**The band gap and electron affinity of films with (11-20) faces**

In the table, 13 films with (11-20) faces appear with their band gap and electron affinity. Each value was calculated with PBEsol in VASP 6.6.1.

```
crystal           crystal structure   film  band gap (eV)  electron affinity (eV)
AlB2N3(11-20)                  P3m1  5.5 Å          2.741                   2.572
ZnCdSe2(11-20)                  R3m  4.1 Å          2.113                   3.677
MgHgTeSe(11-20)                P3m1  4.4 Å          2.063                   3.761
MgZn3HgS5(11-20)                R3m  5.8 Å          2.050                   3.826
AlBPN(11-20)                   P3m1  6.3 Å          1.813                   3.488
CdPbSeS(11-20)                  R3m  4.1 Å          1.782                   3.351
In5As3N2(11-20)                 R3m  4.0 Å          1.390                   3.872
Al2GaInP4(11-20)                R3m  9.8 Å          0.953                   4.536
Ga2CS(11-20)                    R3m  8.8 Å          0.741                   4.255
ZnSiP2(11-20)                   R3m  7.6 Å          0.511                   4.815
GeTe(11-20)                     R3m  4.2 Å          0.380                   4.085
In2PN(11-20)                   P3m1  9.5 Å          0.319                   4.738
Ga4InAs5(11-20)                 R3m  6.1 Å          0.212                   4.792
```

Crystals with a larger electron affinity mostly had a smaller band gap, though the tendency was not strict. This did not hold for MgHgTeSe(11-20) and CdPbSeS(11-20). Although the electron affinity was larger for MgHgTeSe(11-20) (3.761 eV) than for CdPbSeS(11-20) (3.351 eV), the band gap of MgHgTeSe(11-20) (2.063 eV) was larger than that of CdPbSeS(11-20) (1.782 eV). In this set, the band gap ranged from 0.212 eV for Ga4InAs5(11-20) to 2.741 eV for AlB2N3(11-20).